## Table of band gap, ionisation energy and electron affinity for films that contain phosphorus

For 12 films that contain phosphorus, the table gives the band gap, ionisation energy and electron affinity as calculated with PW91 in SIESTA 5.4.2. All structures here are relaxed beforehand with PBE.

```json
[
  {"crystal": "AlP(110)", "crystal structure": "zinc blende", "film": "11.7 Å", "band gap (eV)": 1.27, "ionisation energy (eV)": 5.61, "electron affinity (eV)": 4.339},
  {"crystal": "BaCuP(11-20)", "crystal structure": "P6_3/mmc", "film": "4.2 Å", "band gap (eV)": 1.00, "ionisation energy (eV)": 2.44, "electron affinity (eV)": 1.435},
  {"crystal": "Al2PN(11-20)", "crystal structure": "P3m1", "film": "15.7 Å", "band gap (eV)": 0.53, "ionisation energy (eV)": 4.79, "electron affinity (eV)": 4.269},
  {"crystal": "AlGa2SbP2(11-20)", "crystal structure": "P3m1", "film": "4.1 Å", "band gap (eV)": 1.84, "ionisation energy (eV)": 5.33, "electron affinity (eV)": 3.490},
  {"crystal": "Ga3SbP2(110)", "crystal structure": "–", "film": "12 Å, Sb at the surface", "band gap (eV)": 0.30, "ionisation energy (eV)": 4.00, "electron affinity (eV)": 3.696},
  {"crystal": "GaInP2(11-20)", "crystal structure": "R3m", "film": "8.1 Å", "band gap (eV)": 1.42, "ionisation energy (eV)": 5.20, "electron affinity (eV)": 3.787},
  {"crystal": "CoP2(010)", "crystal structure": "P2_1/c", "film": "5.5 Å", "band gap (eV)": 0.37, "ionisation energy (eV)": 5.20, "electron affinity (eV)": 4.833},
  {"crystal": "GaP(110)", "crystal structure": "–", "film": "12 Å, P at the surface", "band gap (eV)": 1.20, "ionisation energy (eV)": 5.18, "electron affinity (eV)": 3.978},
  {"crystal": "Al5Ga5In5As9P6(010)", "crystal structure": "–", "film": "10 Å, P at the surface", "band gap (eV)": 0.86, "ionisation energy (eV)": 4.99, "electron affinity (eV)": 4.125},
  {"crystal": "InBPN(11-20)", "crystal structure": "P3m1", "film": "10.1 Å", "band gap (eV)": 0.35, "ionisation energy (eV)": 4.58, "electron affinity (eV)": 4.221},
  {"crystal": "ZnP2O6(001)", "crystal structure": "C2/c", "film": "7.1 Å", "band gap (eV)": 2.06, "ionisation energy (eV)": 6.63, "electron affinity (eV)": 4.564},
  {"crystal": "SrCd2P2(0001)", "crystal structure": "P-3m1", "film": "22.0 Å", "band gap (eV)": 0.78, "ionisation energy (eV)": 4.19, "electron affinity (eV)": 3.413}
]
```

ZnP2O6(001) has the largest band gap in the table, 2.06 eV, and Ga3SbP2(110) has the smallest band gap, 0.30 eV. Crystals with a larger band gap mostly have a higher ionisation energy as well. The tendency fails for BaCuP(11-20) against CoP2(010): the band gap of BaCuP(11-20) is larger (1.00 eV versus 0.37 eV), and still its ionisation energy is lower (2.44 eV versus 5.20 eV).